This table covers 12 crystals that contain cadmium. For each of them it gives the Poisson's ratio and bulk modulus. The values come from PET-OMat-S calculations run in UPET 0.3.1.

| crystal | structure | Poisson's ratio | bulk modulus (GPa) |
|---|---|---|---|
| Na5Cd2As3 | I4/mmm | 0.246 | 30 |
| Li2CdPb | Heusler | 0.325 | 32 |
| CdSnPbCl6 | P312 | 0.366 | 33 |
| MgCdHg2Te3S | Amm2 | 0.335 | 36 |
| MgZnCd3Te4Se | C222 | 0.326 | 38 |
| Mg2Cd2Te2SeS | Pmm2 | 0.340 | 40 |
| Cd3CoSe3S | Amm2 | 0.338 | 48 |
| Mg3Cd3TeS5 | P3m1 | 0.347 | 49 |
| Zn2Cd4Se3S3 | P3m1 | 0.338 | 51 |
| ZnCd2HgS4 | Pm | 0.335 | 55 |
| CdSnPbS3 | P3m1 | 0.341 | 57 |
| Li2CdCo6Si3 | Cmmm | 0.245 | 125 |

CdSnPbCl6 has the highest Poisson's ratio of the table, 0.366. Li2CdCo6Si3 has the lowest, 0.245. The bulk modulus and the Poisson's ratio show no clear relation in this table. Split the table into the 7 crystals that contain sulfur and the others. The mean Poisson's ratio is 0.339 in the first group. It is 0.302 in the second.